Substitution energy and density of states near the Fermi level in a set of tin-doped crystals

The table lists the substitution energy and density of states near the Fermi level of 9 tin-doped crystals, calculated with PBE in Quantum ESPRESSO 7.5.

```
crystal   crystal structure                      defect  substitution energy (eV)  DOS within 0.4 eV of the Fermi level (states/eV per atom)
TiTaAl6              P4/mmm  Sn-doped, cell of 32 atoms                       1.3                                                      0.298
Ti5CN4                 I4/m  Sn-doped, cell of 30 atoms                       6.7                                                      0.384
ZrTi2N3               P-3m1  Sn-doped, cell of 24 atoms                       6.4                                                      0.398
TaNb2CN2               P3m1  Sn-doped, cell of 24 atoms                       4.9                                                      0.413
InAuSb2                 R3m  Sn-doped, cell of 28 atoms                      -0.3                                                      0.599
ZrTiN2                 R-3m  Sn-doped, cell of 28 atoms                       6.2                                                      0.373
HfTi2N3               P-3m1  Sn-doped, cell of 24 atoms                       6.4                                                      0.383
Zr2AlN             P6_3/mmc  Sn-doped, cell of 32 atoms                      -0.3                                                      0.376
TaNbC                  P2/m  Sn-doped, cell of 24 atoms                       3.2                                                      0.378
```

Comparing the density of states near the Fermi level with the substitution energy across the table reveals no clear pattern. The density of states near the Fermi level ranges from 0.298 states/eV per atom for Sn-doped TiTaAl6 to 0.599 states/eV per atom for Sn-doped InAuSb2. Each defect is neutral, and its energy is calculated for atoms exchanged with the pure elements.